The following table reports calculated values of the density and volume per atom for 8 crystals that contain titanium, obtained at the EAM level in LAMMPS 22 Jul 2025. Only the mean atomic mass is independent of the calculations, being determined by the formula alone.

| crystal | structure | density (g/cm³) | volume per atom (Å³) | mean atomic mass (u) |
|---|---|---|---|---|
| MgTi | P4/mmm | 3.056 | 19.610 | 36 |
| ZrTi3 | P6_3/mmc | 5.146 | 18.943 | 59 |
| Ti4Al7Pt | Pmmm | 4.740 | 16.797 | 48 |
| TiAl3 | Pmm2 | 3.191 | 16.756 | 32 |
| TiMo | P2_1/m | 7.172 | 16.650 | 72 |
| Ti2AlCu | Cmmm | 4.828 | 16.015 | 47 |
| TiCu2Mo | Pmn2_1 | 7.719 | 14.570 | 68 |
| Ti3Ni4 | R-3 | 6.538 | 13.728 | 54 |

In most of these crystals a higher density is matched by a smaller volume per atom, although this holds as a tendency rather than a rule. One pair that goes against it is ZrTi3 and TiAl3. Although ZrTi3 has the higher density, 5.146 g/cm³ compared with 3.191 g/cm³, its volume per atom of 18.943 Å³ is larger than the 16.756 Å³ of TiAl3. Since density is the mean atomic mass divided by the volume per atom, the greater density of ZrTi3 relative to TiAl3 despite its larger volume per atom is accounted for by its heavier atoms, with an average mass of 59 u against 32 u. The volume per atom spans the range from 13.728 Å³ for Ti3Ni4 to 19.610 Å³ for MgTi.